In the table that follows, 12 cadmium vacancies in crystals that contain sulfur are listed together with their outward shift of the neighbours and maximum shift of a host atom. These values were not measured but calculated, with SevenNet-l3i5 in SevenNet.

```
crystal     crystal structure                                                                                       defect  mean outward shift of neighbours (Å)  max. shift of a host atom (Å)
Zn2Cd2TeS3               Pmm2                                          Cd vacancy (next to 2 S and 2 Te), cell of 31 atoms                                 -0.28                            0.5
Zn3CdSe2S2               P3m1                                                                 Cd vacancy, cell of 31 atoms                                 -0.31                            0.4
Cd3TeS2                  P3m1  Cd vacancy (next to 1 S and 3 Te), −3% biaxial strain in the (0001) plane, cell of 23 atoms                                 -0.33                            0.4
ZnCd2SeS2                P3m1                                          Cd vacancy (next to 1 S and 3 Se), cell of 23 atoms                                 -0.29                            0.3
BeCd3Se2S2               P3m1                                                  Cd vacancy (next to 4 Se), cell of 31 atoms                                 -0.24                            0.3
MgCdS2                   P3m1                                                                 Cd vacancy, cell of 35 atoms                                 -0.08                            0.3
Cd6SeS5                    Cm                                                   Cd vacancy (site 3 of 6), cell of 35 atoms                                 -0.10                            0.3
Mg2Cd3Se4S               Imm2                                          Cd vacancy (next to 1 S and 3 Se), cell of 29 atoms                                 -0.14                            0.2
MgCd5S6                  P3m1                                                   Cd vacancy (site 3 of 5), cell of 47 atoms                                 -0.07                            0.2
Cd2SeS                   P3m1                                                   Cd vacancy (next to 4 S), cell of 31 atoms                                 -0.06                            0.1
CdS                  wurtzite                                                                 Cd vacancy, cell of 35 atoms                                 -0.09                            0.1
Lu2CdS4                spinel                                                                 Cd vacancy, cell of 27 atoms                                  0.05                            0.1
```

Where the outward shift of the neighbours was larger, the maximum shift of a host atom was mostly smaller. This did not hold for the Cd vacancy in MgCdS2 and the Cd vacancy in Mg2Cd3Se4S. The outward shift of the neighbours of the Cd vacancy in MgCdS2 was larger (-0.08 Å against -0.14 Å), while its maximum shift of a host atom was larger (0.3 Å against 0.2 Å). The comparison of the Cd vacancy in MgCd5S6 with the Cd vacancy in CdS gave one more exception. In spite of the larger outward shift of the neighbours of the Cd vacancy in MgCd5S6, -0.07 Å compared with -0.09 Å, its maximum shift of a host atom of 0.2 Å was larger than the 0.1 Å of the Cd vacancy in CdS. The values of the outward shift of the neighbours spanned the range between the Cd vacancy in Cd3TeS2, with -0.33 Å, and the Cd vacancy in Lu2CdS4, with 0.05 Å. The 3 crystals that contain zinc had a mean outward shift of the neighbours of -0.29 Å, the others one of -0.12 Å.